Below, 9 films that contain germanium are listed together with their work function and density of states near the Fermi level, which were obtained from PBE+rVV10L calculations in VASP. All calculations were performed on structures previously relaxed with PBE.

```
crystal	crystal structure	film	work function (eV)	DOS within 0.2 eV of the Fermi level (states/eV per atom)
PtGe(100)	Pnma	8.7 Å	4.9	0.45
Ni2SiGe(010)	P2_1/m	6.9 Å	4.7	0.46
NiGe(100)	Pnma	13.5 Å	4.7	0.48
MnAlGe(100)	–	10 Å, Mn at the surface	4.6	0.53
TiGe2(010)	Fddd	13.0 Å	4.6	0.49
NiRuGe2(100)	P2_1	4.8 Å	4.5	0.45
Mn3Cr2Al5Ge5(100)	–	10 Å, Cr at the surface	4.5	0.54
WMoSi2Ge2(010)	Amm2	9.3 Å	4.4	0.51
NbGe2(0001)	P6_222	9.1 Å	4.3	0.87
```

Where the work function is larger, the density of states near the Fermi level is mostly lower. This tendency is not followed by NiGe(100) and NiRuGe2(100). Although NiGe(100) has the larger work function (4.7 eV, compared with 4.5 eV for NiRuGe2(100)), its density of states near the Fermi level of 0.48 states/eV per atom is higher than the 0.45 states/eV per atom of NiRuGe2(100).